# Calculated density and volume per atom of crystals that contain niobium

Using VASP at the PBEsol level, we have calculated the density and volume per atom of 15 crystals that contain niobium. The results are collected in the table below. Values of the mean atomic mass are derived from the formula rather than from the calculations.

| crystal | mean atomic mass (u) | density (g/cm³) | volume per atom (Å³) |
|---|---|---|---|
| NbB2 (P6/mmm) | 38 | 6.97 | 9.1 |
| ZrNbB4 (P6/mmm) | 38 | 6.59 | 9.6 |
| NbH (Cmme) | 47 | 7.64 | 10.2 |
| NbH2 (CdI2 type) | 32 | 4.59 | 11.4 |
| NbSi2 (P6_222) | 50 | 5.74 | 14.4 |
| Nb3O (Pm-3n) | 74 | 8.31 | 14.7 |
| NbRu (P4/mmm) | 97 | 10.43 | 15.4 |
| Nb2Ru (Fmmm) | 96 | 9.87 | 16.1 |
| NbAs (CsCl type) | 84 | 8.65 | 16.1 |
| NbAs (I4_1md) | 84 | 8.12 | 17.2 |
| NbTe (WC type) | 110 | 8.74 | 20.9 |
| NbPb (P4/mmm) | 150 | 11.89 | 21.0 |
| NbSb (wurtzite) | 107 | 8.34 | 21.4 |
| Nb4GaSe8 (F-43m) | 83 | 6.40 | 21.4 |
| NaNbSe3 (cubic perovskite) | 71 | 4.62 | 25.4 |

In broad terms, the mean atomic mass tends to be higher where the volume per atom is larger. NaNbSe3 and NbRu run counter to this tendency. The volume per atom of NaNbSe3 (25.4 Å³) exceeds that of NbRu (15.4 Å³), whereas the mean atomic mass of NaNbSe3 (71 u) is lower than that of NbRu (97 u). The tendency is broken too by Nb4GaSe8 relative to Nb2Ru: despite the larger volume per atom of Nb4GaSe8 (21.4 Å³, against 16.1 Å³ for Nb2Ru), the mean atomic mass of Nb4GaSe8 (83 u) is lower than that of Nb2Ru (96 u). Across the table, the volume per atom spans from 9.1 Å³ in NbB2 up to 25.4 Å³ in NaNbSe3. For NbPb and Nb4GaSe8, the volume per atom differs only slightly (21.0 Å³ versus 21.4 Å³), while the mean atomic mass differs clearly (150 u versus 83 u).